# Results for crystals that contain arsenic: density, mean nearest-neighbour distance and formation energy

Using Quantum ESPRESSO 7.5 at the PBE level, we calculated the density, mean nearest-neighbour distance and formation energy of 14 crystals that contain arsenic. The values are listed below. The mean atomic mass is not a result of the calculations. It follows directly from the chemical formula.

<table>
<tr><th>crystal</th><th>structure</th><th>density (g/cm³)</th><th>mean nearest-neighbour distance (Å)</th><th>mean atomic mass (u)</th><th>formation energy (eV/atom)</th></tr>
<tr><td>Sn4As</td><td>I4/mmm</td><td>6.9</td><td>3.150</td><td>109.95</td><td>0.09</td></tr>
<tr><td>Cd2AsI</td><td>R-3m</td><td>6.3</td><td>2.929</td><td>106.66</td><td>-0.23</td></tr>
<tr><td>In4SbAsP2</td><td>R3m</td><td>5.0</td><td>2.639</td><td>89.74</td><td>-0.17</td></tr>
<tr><td>AlInSbAs</td><td>Pmm2</td><td>4.7</td><td>2.615</td><td>84.62</td><td>-0.22</td></tr>
<tr><td>Al2Sb4As3P3</td><td>P3m1</td><td>3.8</td><td>2.554</td><td>71.56</td><td>0.00</td></tr>
<tr><td>AlGaInAs3</td><td>P3m1</td><td>4.7</td><td>2.518</td><td>72.72</td><td>-0.32</td></tr>
<tr><td>Ga5Sb2As2P</td><td>R3m</td><td>5.0</td><td>2.496</td><td>77.30</td><td>-0.24</td></tr>
<tr><td>Al3InAsP3</td><td>Pmm2</td><td>3.3</td><td>2.428</td><td>45.45</td><td>-0.49</td></tr>
<tr><td>Ga7SbAs2P4</td><td>R3m</td><td>4.6</td><td>2.421</td><td>63.11</td><td>-0.33</td></tr>
<tr><td>Al3Ga2As3P2</td><td>Cm</td><td>3.7</td><td>2.418</td><td>50.71</td><td>-0.47</td></tr>
<tr><td>Ga2AsP</td><td>R3m</td><td>4.6</td><td>2.413</td><td>61.34</td><td>-0.38</td></tr>
<tr><td>Al2AsP</td><td>R3m</td><td>3.0</td><td>2.410</td><td>39.96</td><td>-0.55</td></tr>
<tr><td>Al5AsP4</td><td>Imm2</td><td>2.6</td><td>2.392</td><td>33.37</td><td>-0.60</td></tr>
<tr><td>Sb2AsPF</td><td>C2/m</td><td>5.1</td><td>2.367</td><td>73.68</td><td>-0.45</td></tr>
</table>

Sn4As has the largest mean nearest-neighbour distance in the table, at 3.150 Å, whereas the smallest mean nearest-neighbour distance belongs to Sb2AsPF, at 2.367 Å. If the crystals are compared in pairs, the one with the higher formation energy usually also has the larger mean nearest-neighbour distance. The trend does not hold everywhere. Compare Al2Sb4As3P3 and Cd2AsI, with a formation energy of 0.00 eV/atom and -0.23 eV/atom respectively. Although Al2Sb4As3P3 has the higher formation energy, its mean nearest-neighbour distance of 2.554 Å is smaller than the 2.929 Å found for Cd2AsI.